# Exercise on silicon vacancies in crystals that contain tin: density of states near the Fermi level and defect formation energy

We start from 6 silicon vacancies in crystals that contain tin. For each of them the table gives the density of states near the Fermi level and defect formation energy, calculated at the PBEsol level with GPAW.

| crystal | crystal structure | defect | DOS within 0.4 eV of the Fermi level (states/eV per atom) | defect formation energy (eV) |
|---|---|---|---|---|
| Si5Sn | P-3m1 | Si vacancy (site 2 of 5), cell of 35 atoms | 0.19 | 1.228 |
| Si7Sn | P3m1 | Si vacancy (site 7 of 7), cell of 31 atoms | 0.19 | 3.061 |
| SiGe5Sn2 | R3m | Si vacancy, cell of 31 atoms | 0.20 | 1.294 |
| Si3Sn2 | R3m | Si vacancy (site 6 of 6), cell of 29 atoms | 0.20 | 1.573 |
| SiGe2Sn | R3m | Si vacancy, cell of 27 atoms | 0.22 | 0.837 |
| Si2Sn3 | R-3m | Si vacancy (next to 4 Sn), cell of 29 atoms | 0.23 | 0.732 |

In most cases, the crystal with the higher density of states near the Fermi level has the lower defect formation energy. The Si vacancy in Si3Sn2 and the Si vacancy in Si5Sn go against this. The density of states near the Fermi level is higher for the Si vacancy in Si3Sn2 (0.20 states/eV per atom) than for the Si vacancy in Si5Sn (0.19 states/eV per atom), whereas the defect formation energy of the Si vacancy in Si3Sn2, 1.573 eV, is higher than that of the Si vacancy in Si5Sn, 1.228 eV. The defect formation energy ranges from 0.732 eV for the Si vacancy in Si2Sn3 to 3.061 eV for the Si vacancy in Si7Sn.

The defects are neutral, and their energies are for atoms exchanged with the pure elements.